**Crystals of space group I4/mmm that contain ruthenium: mean nearest-neighbour distance and density**

The table below lists the mean nearest-neighbour distance and density of 7 crystals of space group I4/mmm that contain ruthenium, all calculated with r2SCAN in the unnamed code.

```
crystal   mean nearest-neighbour distance (Å)  density (g/cm³)
ThRu2Pb2                                2.815            12.30
ThRu2Ge2                                2.611            10.55
ThRu2Sn2                                2.757            10.33
ThRu2Si2                                2.556             9.44
YRu2Ge2                                 2.584             8.21
Zr3RuN4                                 2.223             7.72
Al4CoRu                                 2.490             4.70
```

Of all the crystals listed, ThRu2Pb2 has the largest mean nearest-neighbour distance and Zr3RuN4 the smallest mean nearest-neighbour distance: 2.815 Å and 2.223 Å, respectively. Going up in density, the mean nearest-neighbour distance mostly goes up as well: a higher density tends to come with a larger mean nearest-neighbour distance. A case that breaks the pattern is ThRu2Ge2. Its density is higher than that of ThRu2Sn2 (10.55 g/cm³ vs. 10.33 g/cm³), and still its mean nearest-neighbour distance is smaller, 2.611 Å against 2.757 Å for ThRu2Sn2. The series ThRu2Si2 2.556 Å, ThRu2Ge2 2.611 Å, ThRu2Sn2 2.757 Å, ThRu2Pb2 2.815 Å swaps one element for the next one down its group, and each swap raises the mean nearest-neighbour distance.